## Mean nearest-neighbour distance and effective hole mass of single layers

GPAW 26.7.0 was used with PBE to calculate mean nearest-neighbour distance and effective hole mass. The calculations cover 8 single layers. The table below gives the results.

| crystal | mean nearest-neighbour distance (Å) | hole mass (mₑ) |
|---|---|---|
| Hf3Se5S | 2.627 | 0.20 |
| Ga8TeSe3S4 | 2.452 | 0.28 |
| WMoTeSe3 | 2.572 | 0.57 |
| Hf3Se2S4 | 2.581 | 0.22 |
| V2Sn3O8 | 1.823 | 1.38 |
| Ga2TeS | 2.461 | 0.18 |
| MgSnS2 | 2.502 | 1.51 |
| ZnBi2Te4 | 2.998 | 0.40 |

Of all crystals in the table, MgSnS2 has the largest effective hole mass, with 1.51 mₑ. Ga2TeS has the smallest, with 0.18 mₑ. Knowing the mean nearest-neighbour distance of a crystal in this table says little about its effective hole mass.

Of the crystals in the table, 4 contain selenium. Their mean effective hole mass is 0.32 mₑ. For the rest the mean is 0.87 mₑ. Ga2TeS and MgSnS2 stand close together in mean nearest-neighbour distance, at 2.461 Å and 2.502 Å. In effective hole mass they are clearly apart, at 0.18 mₑ and 1.51 mₑ.